Using PET-OMAD-S as implemented in UPET, we computed the volume per atom and density of 11 crystals of space group Cmcm. The table below summarizes these values. No calculation is needed for the mean atomic mass, which follows from the formula of each crystal.

```
crystal   volume per atom (Å³)  mean atomic mass (u)  density (g/cm³)
HfB                     12.718                    95             12.4
AlAg2                   16.027                    81              8.4
SrHfO3                  13.431                    63              7.8
SrBi                    35.749                   148              6.9
YScInN3                 12.738                    48              6.3
Sn                      37.634                   119              5.2
LiAgS                   17.825                    49              4.6
SrCaZnN2                17.145                    44              4.3
Al2O3                    8.191                    20              4.1
Ti3N2O3                 11.263                    27              4.0
CsCu2Cl3                25.623                    61              4.0
```

The mean atomic mass and the density largely move together, so a higher mean atomic mass mostly comes with a higher density. Compare Sn with SrHfO3. The mean atomic mass is higher for Sn (119 u against 63 u), but the density of Sn is lower (5.2 g/cm³ against 7.8 g/cm³). That Sn is less dense than SrHfO3 despite its heavier atoms is explained by the room they occupy, 37.634 Å³ per atom against 13.431 Å³. CsCu2Cl3 and SrCaZnN2 likewise do not follow the pattern: with a mean atomic mass of 61 u, CsCu2Cl3 lies above SrCaZnN2 at 44 u, but the density of CsCu2Cl3, 4.0 g/cm³, is lower than the 4.3 g/cm³ found for SrCaZnN2. The atoms of CsCu2Cl3 take up more space than those of SrCaZnN2, at 25.623 Å³ compared with 17.145 Å³, and this outweighs their greater mass, making CsCu2Cl3 the less dense crystal.